This table holds the formation energy and density for 12 crystals that contain vanadium. None of it is measured: the numbers were computed with PBEsol, using GPAW. The mean atomic mass is not a calculated result. It follows directly from the formula.

| crystal | structure | formation energy (eV/atom) | density (g/cm³) | mean atomic mass (u) |
|---|---|---|---|---|
| Li3VS4 | P-43m | -1.08 | 1.6 | 25.00 |
| Ba2TiVS6 | P-3m1 | -1.60 | 4.4 | 56.58 |
| ScVB2 | Pmn2_1 | -0.61 | 4.6 | 29.38 |
| V3Si4As2 | C222 | -0.42 | 5.8 | 46.11 |
| TiNbVN3 | P3m1 | -1.40 | 6.9 | 38.96 |
| V13Ni3 | P4/mmm | -0.07 | 7.0 | 52.40 |
| V3MoN4 | P-6m2 | -1.16 | 7.2 | 38.10 |
| LuVGe4 | F222 | -0.30 | 8.6 | 86.07 |
| VRu | CsCl type | -0.20 | 9.6 | 76.01 |
| TaVMoC3 | P3m1 | -0.34 | 10.1 | 60.65 |
| TaVN2 | P4/mmm | -1.10 | 11.1 | 64.98 |
| Ta5VC4 | P-3m1 | -0.34 | 13.2 | 100.37 |

Where the mean atomic mass is higher, the density is usually higher too. Take Ba2TiVS6 (mean atomic mass 56.58 u, density 4.4 g/cm³) and V3MoN4 (mean atomic mass 38.10 u, density 7.2 g/cm³). The first has the higher mean atomic mass, but its density is lower, which goes against the trend. The volume per atom of Ba2TiVS6 is 21.42 Å³, against 8.80 Å³ for V3MoN4. That is why Ba2TiVS6 is the less dense of the two even though its atoms are heavier, as density is mean atomic mass divided by volume per atom. A further exception comes from comparing LuVGe4 with TaVMoC3. For mean atomic mass, LuVGe4 reaches 86.07 u and TaVMoC3 reaches 60.65 u, so the mean atomic mass of LuVGe4 is higher. Even so, the density of LuVGe4 (8.6 g/cm³) is lower than that of TaVMoC3 (10.1 g/cm³). The lower density of LuVGe4 compared with TaVMoC3, despite its heavier atoms, comes from the room they take up: 16.61 Å³ per atom against 10.01 Å³. Density is the mean atomic mass divided by the volume per atom, so nothing else is needed to explain it. Averaged over the 3 crystals that contain tantalum, the density is 11.5 g/cm³, compared with 6.2 g/cm³ for the remaining ones. The highest density belongs to Ta5VC4, with 13.2 g/cm³, and the lowest density to Li3VS4, with 1.6 g/cm³.